**Results of a calculation of mean nearest-neighbour distance and density for crystals that contain oxygen**

We calculated the mean nearest-neighbour distance and density of 12 crystals that contain oxygen with PET-OMat-S as implemented in UPET, and the table that follows reports the values obtained. The mean atomic mass listed for each crystal follows from its formula alone and does not come from the calculations.

```
crystal              mean atomic mass (u)  mean nearest-neighbour distance (Å)  density (g/cm³)
SnSiO4 (C2)                          35.1                                1.709              3.1
SiGePbO6 (P2)                        44.9                                1.721              4.1
TaVMoO8 (P1)                         41.4                                1.791              5.0
TaVO4 (P-4m2)                        49.3                                2.012              7.9
In2NiSnO6 (P-6m2)                    50.3                                2.043              6.4
LaFeRu2O6 (R3)                       49.3                                2.065              6.9
Li3NbFe3O8 (R-3m)                    27.3                                2.068              4.3
Zr3HfO8 (I-42m)                      48.3                                2.071              7.0
NiCuO2 (P4/mmm)                      38.6                                2.110              6.8
Ba2LaCu3O7 (Pmmm)                    55.1                                2.123              6.4
Ba3Mn4PbO12 (P-3m1)                  51.5                                2.124              6.5
CaMgSO (R3m)                         28.1                                2.438              2.9
```

No evident connection between the mean nearest-neighbour distance and the mean atomic mass can be read from the table. The calculated mean nearest-neighbour distance reaches its largest value for CaMgSO, namely 2.438 Å, and its smallest for SnSiO4, namely 1.709 Å.

These results say nothing about whether all of the crystals can be made, and some of them have so far existed only on paper.